**Surface energy and density of states near the Fermi level of films with (100) faces that contain selenium, computed values**

The table below lists the surface energy and density of states near the Fermi level of 7 films with (100) faces that contain selenium, all calculated with PBE in Quantum ESPRESSO.

| crystal | crystal structure | film | surface energy (J/m²) | DOS within 0.2 eV of the Fermi level (states/eV per atom) |
|---|---|---|---|---|
| Nb2GeSe(100) | Imm2 | 5.2 Å | 1.86 | 1.122 |
| Co2SeC(100) | Pmn2_1 | 4.2 Å | 1.13 | 1.030 |
| SrCo2SeC(100) | I4mm | 5.4 Å | 0.92 | 0.629 |
| Pt3Te2Se4(100) | C2/m | 10.1 Å | 0.61 | 0.505 |
| PdSe2(100) | Pbca | 12.6 Å | 0.23 | 0.473 |
| CuSeS(100) | Pca2_1 | 6.0 Å | 0.18 | 0.872 |
| TaNbSe8(100) | P422 | 6.0 Å | 0.05 | 0.466 |

- The density of states near the Fermi level and the surface energy tend to rise together: where the density of states near the Fermi level is higher, the surface energy is mostly higher too.
- This is not without exceptions. CuSeS(100), whose density of states near the Fermi level of 0.872 states/eV per atom is higher than that of Pt3Te2Se4(100) (0.505 states/eV per atom), has a surface energy of 0.18 J/m², which is lower than the 0.61 J/m² of Pt3Te2Se4(100).
- At one end of the range stands Nb2GeSe(100), whose density of states near the Fermi level of 1.122 states/eV per atom is the highest in the table, and at the other end TaNbSe8(100), with 0.466 states/eV per atom.